LDA calculations in GPAW 26.7.0 gave the band gaps listed here for 10 crystals of space group R3m that contain selenium. Before these calculations, the structures had been relaxed with PBEsol. The mean atomic mass was derived from the formula alone.

```
crystal    mean atomic mass (u)  band gap (eV)
CdPbTeSe                  131.5            0.0
CsSe3Cl                    81.1            1.0
TaCu3Se3S                  80.1            1.5
ZnCdSeS                    72.2            0.9
Ca2TeSe                    71.7            2.4
NbCu3Se3S                  69.1            1.3
Cu3AsSe3S                  66.8            0.0
VCu3Se3S                   63.8            0.8
MgZnSe2                    61.9            1.5
MnFeSeS                    55.5            0.0
```

In this set, band gap and mean atomic mass appeared unrelated. Going down the group in VCu3Se3S 0.8 eV, NbCu3Se3S 1.3 eV, TaCu3Se3S 1.5 eV, the band gap increased at every step. Measured band gaps are usually larger than those calculated with LDA.